Values of maximum shift of a host atom, defect formation energy and density of states near the Fermi level obtained for boron interstitials

The following table contains the maximum shift of a host atom, defect formation energy and density of states near the Fermi level of 9 boron interstitials. These values were obtained by calculation with PBEsol, run in the unnamed plane-wave code.

```json
[
  {"crystal": "Zr2InC", "crystal structure": "P6_3/mmc", "defect": "B interstitial, cell of 33 atoms", "max. shift of a host atom (Å)": 0.143, "defect formation energy (eV)": 1.484, "DOS within 0.4 eV of the Fermi level (states/eV per atom)": 0.34},
  {"crystal": "TiNbB2", "crystal structure": "Amm2", "defect": "B interstitial, cell of 29 atoms", "max. shift of a host atom (Å)": 0.455, "defect formation energy (eV)": 2.220, "DOS within 0.4 eV of the Fermi level (states/eV per atom)": 0.35},
  {"crystal": "ThIr2Si2", "crystal structure": "P4/nmm", "defect": "B interstitial, cell of 31 atoms", "max. shift of a host atom (Å)": 0.324, "defect formation energy (eV)": 1.484, "DOS within 0.4 eV of the Fermi level (states/eV per atom)": 0.40},
  {"crystal": "Li", "crystal structure": "fcc", "defect": "B interstitial, cell of 37 atoms", "max. shift of a host atom (Å)": 0.694, "defect formation energy (eV)": 1.843, "DOS within 0.4 eV of the Fermi level (states/eV per atom)": 0.46},
  {"crystal": "NiTe", "crystal structure": "NiAs type", "defect": "B interstitial, +0.5% biaxial strain in the (0001) plane, cell of 33 atoms", "max. shift of a host atom (Å)": 1.020, "defect formation energy (eV)": 2.777, "DOS within 0.4 eV of the Fermi level (states/eV per atom)": 0.60},
  {"crystal": "LiZnPt6", "crystal structure": "P4/mmm", "defect": "B interstitial, cell of 33 atoms", "max. shift of a host atom (Å)": 0.248, "defect formation energy (eV)": 0.588, "DOS within 0.4 eV of the Fermi level (states/eV per atom)": 0.69},
  {"crystal": "HfZn2", "crystal structure": "cubic Laves", "defect": "B interstitial, cell of 25 atoms", "max. shift of a host atom (Å)": 0.602, "defect formation energy (eV)": 1.389, "DOS within 0.4 eV of the Fermi level (states/eV per atom)": 0.75},
  {"crystal": "FeNi", "crystal structure": "P4/mmm", "defect": "B interstitial, cell of 33 atoms", "max. shift of a host atom (Å)": 0.143, "defect formation energy (eV)": 0.540, "DOS within 0.4 eV of the Fermi level (states/eV per atom)": 0.83},
  {"crystal": "V15Ru", "crystal structure": "Pm-3m", "defect": "B interstitial, cell of 33 atoms", "max. shift of a host atom (Å)": 0.523, "defect formation energy (eV)": 0.636, "DOS within 0.4 eV of the Fermi level (states/eV per atom)": 1.25}
]
```

Of the crystals in the table, the B interstitial in NiTe had the highest defect formation energy, at 2.777 eV, and the B interstitial in FeNi the lowest, at 0.540 eV. A lower density of states near the Fermi level was usually found in the crystals whose defect formation energy was higher. Compared with the B interstitial in Zr2InC, the B interstitial in NiTe had a higher defect formation energy, 2.777 eV against 1.484 eV, and yet a higher density of states near the Fermi level, 0.60 states/eV per atom against 0.34 states/eV per atom, contrary to the tendency.

Only neutral defects were considered, and the reference for exchanged atoms was the pure elements.